### Formation energy, mean nearest-neighbour distance and density for a set of crystals of two elements

The table below lists the formation energy, mean nearest-neighbour distance and density of 8 crystals of two elements. I calculate all values with LDA in GPAW.

```
crystal              formation energy (eV/atom)  mean nearest-neighbour distance (Å)  density (g/cm³)
Ba2Hg (I4/mmm)                            -0.43                                3.461            6.463
Pt9Re (P-6m2)                              0.01                                2.705           21.919
NbAl3 (I4/mmm)                            -0.44                                2.682            4.714
ScSe (rock salt)                          -1.75                                2.670            5.408
ReTe2 (Pa-3)                               0.18                                2.645           11.086
WP2 (I4/mmm)                              -0.13                                2.581           10.283
Rh2P (antifluorite)                       -0.78                                2.366            9.639
NaF (P6_3/mmc)                            -2.81                                2.195            2.491
```

I see a tendency for the density to be higher in crystals whose formation energy is higher. Ba2Hg and Rh2P go against this: Ba2Hg has the higher formation energy (-0.43 eV/atom against -0.78 eV/atom), yet its density is lower, 6.463 g/cm³ against 9.639 g/cm³. NaF has the lowest formation energy, -2.81 eV/atom, and ReTe2 the highest, 0.18 eV/atom.